# Computed lattice parameter a and density in crystals of space group P4/mmm that contain germanium

The table below lists the lattice parameter a and density of 6 crystals of space group P4/mmm that contain germanium, which I calculated with HISS in the unnamed plane-wave code. The mean atomic mass did not need a calculation and simply followed from the chemical formula.

| crystal | mean atomic mass (u) | a (Å) | density (g/cm³) |
|---|---|---|---|
| Pt4SiGe | 146.8 | 3.934 | 15.489 |
| Ru4SiGe | 84.2 | 3.959 | 9.557 |
| SiGePb6O2 | 137.6 | 4.940 | 9.461 |
| Pd4SiGe | 87.7 | 3.940 | 9.277 |
| SrCaGe2O6 | 36.9 | 5.294 | 5.847 |
| Ca6SiGeO2 | 37.3 | 4.701 | 2.982 |

The smallest lattice parameter a belonged to Pt4SiGe (3.934 Å) and the largest lattice parameter a to SrCaGe2O6 (5.294 Å). There was a general tendency for a higher mean atomic mass to go with a smaller lattice parameter a.

This did not hold for SiGePb6O2 compared with Ru4SiGe. With a higher mean atomic mass of 137.6 u against 84.2 u, SiGePb6O2 still had a larger lattice parameter a, 4.940 Å against 3.959 Å. The 3 crystals that contain oxygen had a mean lattice parameter a of 4.978 Å, against 3.944 Å for the rest.